# Computed density, volume per atom and lattice parameter b across crystals of space group Cm that contain carbon

For 6 crystals of space group Cm that contain carbon, the density, volume per atom and lattice parameter b were calculated with CHGNet 0.3.0, using the chgnet package, and the results are collected in the table.

| crystal | density (g/cm³) | volume per atom (Å³) | b (Å) |
|---|---|---|---|
| Si4GeC3 | 3.65 | 12.557 | 3.17 |
| ZrHfCN | 9.91 | 12.390 | 3.27 |
| Si6GeC5 | 3.51 | 11.873 | 3.15 |
| HfTi2Nb3C5N | 7.77 | 11.169 | 3.16 |
| NbWCN | 11.50 | 10.930 | 2.95 |
| TiCrCN | 5.69 | 9.181 | 2.97 |

In most pairs of crystals, the one with the larger lattice parameter b also has the larger volume per atom. Compare ZrHfCN with Si4GeC3: although ZrHfCN has the larger lattice parameter b, 3.27 Å as opposed to 3.17 Å, its volume per atom (12.390 Å³) is smaller than that of Si4GeC3 (12.557 Å³). No crystal here exceeds ZrHfCN in lattice parameter b, which reaches 3.27 Å, and none falls below NbWCN, which comes to 2.95 Å.